What we had here were 10 crystals of three elements, and for each of them we calculated the volume per atom, density and band gap with LDA, using CP2K.

| crystal | structure | volume per atom (Å³) | density (g/cm³) | band gap (eV) |
|---|---|---|---|---|
| CaMg3Se4 | Cm | 27.77 | 3.21 | 2.30 |
| KMgSb | P4/nmm | 30.23 | 3.39 | 1.20 |
| Mg6InSn | P4/mmm | 21.96 | 3.59 | 0.00 |
| Si7Ge3C4 | Imm2 | 13.46 | 4.08 | 0.00 |
| VCrO4 | Cmcm | 10.96 | 4.22 | 0.22 |
| YVO4 | I4_1/amd | 12.74 | 4.43 | 2.85 |
| Cd3Br4F2 | I4/mmm | 28.94 | 4.43 | 1.60 |
| Ga3Sb2As | Imm2 | 25.85 | 5.65 | 0.00 |
| ZrTeSe | P-3m1 | 26.34 | 6.26 | 0.00 |
| LaNi2Sn2 | I4/mmm | 19.66 | 8.34 | 0.00 |

Of all the crystals, KMgSb had the largest volume per atom, 30.23 Å³, and VCrO4 had the smallest volume per atom, 10.96 Å³. Knowing the volume per atom of a crystal in this set told us little about its density. The rule we used was density = mean atomic mass / volume per atom. With u and Å³ as units, we multiplied by 1.6605 to get g/cm³. With LDA, volumes tend to come out a little smaller than measured, which makes densities a little too high.